Using UPET 0.3.1 and PET-OMat-S, the defect formation energy and maximum shift of a host atom were calculated for 13 tantalum interstitials, as listed in the table below.

| crystal | crystal structure | defect | defect formation energy (eV) | max. shift of a host atom (Å) |
|---|---|---|---|---|
| Ta2C | CdI2 type | Ta interstitial, cell of 28 atoms | 10.226 | 0.3 |
| LuYTa2O8 | C2 | Ta interstitial, cell of 25 atoms | 4.791 | 0.3 |
| Na2TaNbO6 | R3 | Ta interstitial, cell of 41 atoms | 2.507 | 3.2 |
| ZrTaB2 | R-3m | Ta interstitial, cell of 29 atoms | 4.197 | 1.8 |
| Ta4ZnSiC2 | P-6m2 | Ta interstitial, cell of 33 atoms | 0.619 | 1.9 |
| TaRuSb | half-Heusler | Ta interstitial, cell of 25 atoms | 1.534 | 0.1 |
| BaLi2Ta2O7 | I4/mmm | Ta interstitial, cell of 25 atoms | 3.029 | 2.6 |
| TaWMoP3 | P3m1 | Ta interstitial, cell of 25 atoms | 6.434 | 2.5 |
| TaNbC | P3m1 | Ta interstitial, cell of 28 atoms | 7.810 | 2.1 |
| TaPbS2 | P6_3/mmc | Ta interstitial, cell of 33 atoms | 2.277 | 0.7 |
| TaC | P6_3mc | Ta interstitial, cell of 33 atoms | 2.801 | 0.6 |
| LaLuTa2O8 | C2 | Ta interstitial, cell of 25 atoms | 4.745 | 0.3 |
| Hf3Ti4TaSi8 | Pm | Ta interstitial, cell of 33 atoms | 5.039 | 2.7 |

The defect formation energy ranges from 0.619 eV for the Ta interstitial in Ta4ZnSiC2 up to 10.226 eV for the Ta interstitial in Ta2C. Sorting the crystals by defect formation energy does not bring any clear order into the maximum shift of a host atom. Defect energies are given for neutral defects, with atoms exchanged with the pure elements.